Crystals of space group R-3m: minimum direct gaps from calculations

What you see in the table are the minimum direct gaps of 6 crystals of space group R-3m, calculated with vdW-DF-cx using Quantum ESPRESSO 7.5. The crystal structures were relaxed beforehand with PBEsol, and these calculations start from those structures. We didn't compute the mean atomic mass. It is set by the formula of each crystal.

```
crystal     minimum direct gap (eV)  mean atomic mass (u)
KAuF6                           2.3                    44
K2CaC2O6                        4.5                    22
CaMgS2                          3.7                    32
KAsF6                           5.0                    29
MgZnO2                          3.0                    30
Pb5TeSe2S2                      0.4                   139
```

The mean atomic mass and the minimum direct gap mostly pull in opposite directions here. Where the mean atomic mass is higher, the minimum direct gap is usually smaller. One pair that breaks the pattern is CaMgS2 and MgZnO2. The mean atomic mass of CaMgS2 is 32 u and that of MgZnO2 is 30 u, yet the minimum direct gap of CaMgS2, 3.7 eV, is larger than the 3.0 eV of MgZnO2.